### Titanium-doped crystals: maximum atomic spin moment and distance to the site's neighbours

The numbers below are calculated, not measured. They give maximum atomic spin moment and distance to the site's neighbours for 10 titanium-doped crystals, from rev-vdW-DF2 runs in VASP 6.6.1.

| crystal | crystal structure | defect | max. spin moment of an atom (μB) | mean distance to neighbours (Å) |
|---|---|---|---|---|
| MnPS3 | C2/m | Ti-doped, cell of 30 atoms | 4.16 | 2.52 |
| VSbSe4 | P-6m2 | Ti-doped, +2% biaxial strain in the (0001) plane, cell of 24 atoms | 1.06 | 2.60 |
| BiSb3Te5Se | R3m | Ti-doped, cell of 30 atoms | 0.80 | 2.85 |
| GeBi2Sb2Te7 | P3m1 | Ti-doped, cell of 36 atoms | 0.79 | 2.87 |
| GeSb4Te7 | P-3m1 | Ti-doped, cell of 36 atoms | 0.78 | 2.86 |
| ScGeBiTe4 | R3m | Ti-doped, cell of 28 atoms | 0.73 | 2.88 |
| ScGe2SbTe5 | P3m1 | Ti-doped, cell of 36 atoms | 0.69 | 2.87 |
| GeBiSbSe4 | R3m | Ti-doped, cell of 28 atoms | 0.68 | 2.66 |
| Sb2Se3 | Pnma | Ti-doped, cell of 40 atoms | 0.65 | 2.65 |
| Sb2Te2Se | R3m | Ti-doped, cell of 35 atoms | 0.54 | 2.75 |

There is no clear trend between maximum atomic spin moment and distance to the site's neighbours in these crystals. Group the crystals by whether they contain tellurium. The 6 that do have a mean distance to the site's neighbours of 2.85 Å. The others come to 2.61 Å. Ti-doped ScGeBiTe4 has the largest distance to the site's neighbours, at 2.88 Å. Ti-doped MnPS3 has the smallest, at 2.52 Å.